Computed electronic permittivity, elastic constant C44, Young's modulus and longitudinal speed of sound of crystals that contain magnesium

This table gives computed electronic permittivity, elastic constant C44, Young's modulus and longitudinal speed of sound for 20 crystals that contain magnesium. The calculations used PBEsol as implemented in VASP.

| crystal | structure | electronic relative permittivity | C44 (GPa) | Young's modulus (GPa) | longitudinal speed of sound (km/s) |
|---|---|---|---|---|---|
| Mg4ZnO5 | I4/m | 3.54 | 131.9 | 277 | 8.605 |
| Mg2HfSnO6 | R3 | 4.03 | 98.5 | 237 | 6.711 |
| MgAl4CdO8 | F-43m | 3.40 | 116.4 | 214 | 8.246 |
| MgGa2O4 | spinel | 3.68 | 112.2 | 203 | 7.362 |
| LiMgN | half-Heusler | 5.01 | 66.4 | 202 | 9.430 |
| Mg6TeSO12 | R-3 | 3.28 | 78.9 | 187 | 7.711 |
| MgTiZnSnO6 | R3 | 4.86 | 45.5 | 163 | 6.657 |
| MgCdSn2O6 | R3 | 4.37 | 48.9 | 161 | 5.927 |
| MgGeO3 | R-3c | 3.89 | 46.0 | 140 | 6.354 |
| LiMgAlF6 | P312 | 2.05 | 63.8 | 138 | 7.146 |
| MgIn4CdO8 | F-43m | 4.47 | 64.4 | 137 | 5.712 |
| MgAl4PbO8 | F-43m | 4.05 | 49.4 | 126 | 6.696 |
| SrMg2As2 | P-3m1 | 8.93 | 41.9 | 90 | 5.115 |
| Ca2MgSe3 | P-3m1 | 6.13 | 40.0 | 87 | 5.063 |
| Mg3BiH3 | Pm-3m | 7.63 | 18.1 | 58 | 4.623 |
| Mg3Cd3SeS5 | P3m1 | 5.20 | 14.9 | 47 | 4.665 |
| Mg3ZnSe4 | P-43m | 5.30 | 24.5 | 46 | 4.457 |
| MgCd3SeS3 | R3m | 5.92 | 14.6 | 46 | 4.254 |
| LiMg2AlSe4 | I-42m | 4.88 | 24.1 | 42 | 4.366 |
| MgScS2I | I-4m2 | 5.59 | 14.3 | 38 | 4.662 |

The electronic permittivity reaches its maximum of 8.93 for SrMg2As2. Its minimum, 2.05, belongs to LiMgAlF6. Crystals with a higher electronic permittivity tend to have a lower elastic constant C44. The trend is not strict. An exception appears for LiMgN and MgGeO3. Their electronic permittivities are 5.01 and 3.89, so the electronic permittivity of LiMgN is higher. Their elastic constants C44 are 66.4 GPa and 46.0 GPa, so the elastic constant C44 of LiMgN is higher. Mg2HfSnO6 and MgAl4PbO8 nearly match in electronic permittivity (4.03 against 4.05). In elastic constant C44 they differ clearly (98.5 GPa against 49.4 GPa). Averaged over the 10 crystals that contain oxygen, the electronic permittivity is 3.96. The other crystals give a mean of 5.66.